The table covers 10 crystals of space group P-4m2. Its columns give the band gaps, computed with LAK in VASP. The structures were relaxed beforehand with r2SCAN. One column is different: the mean atomic mass is taken from the formula, not from the calculations.

| crystal | band gap (eV) | mean atomic mass (u) |
|---|---|---|
| Fe4Co2SiGe | 0.00 | 55.25 |
| BeCuS2 | 0.00 | 34.17 |
| Si2GeC | 0.00 | 35.20 |
| AlCo2SiGe2 | 0.00 | 53.03 |
| NbGa2W5 | 0.00 | 143.94 |
| ZrTiSe4 | 0.40 | 75.83 |
| CuInS2 | 0.63 | 60.62 |
| ZrTiS4 | 0.69 | 44.56 |
| ZrTiO4 | 2.95 | 33.85 |
| ZrHfO4 | 4.99 | 55.62 |

- Look at this series, where one element moves down a group: ZrTiO4 2.95 eV, ZrTiS4 0.69 eV, ZrTiSe4 0.40 eV. The band gap falls at every step.
- There is no clear link between band gap and mean atomic mass in this table.
- The mean band gap is 2.26 eV for the 4 crystals that contain zirconium, and 0.10 eV for the rest.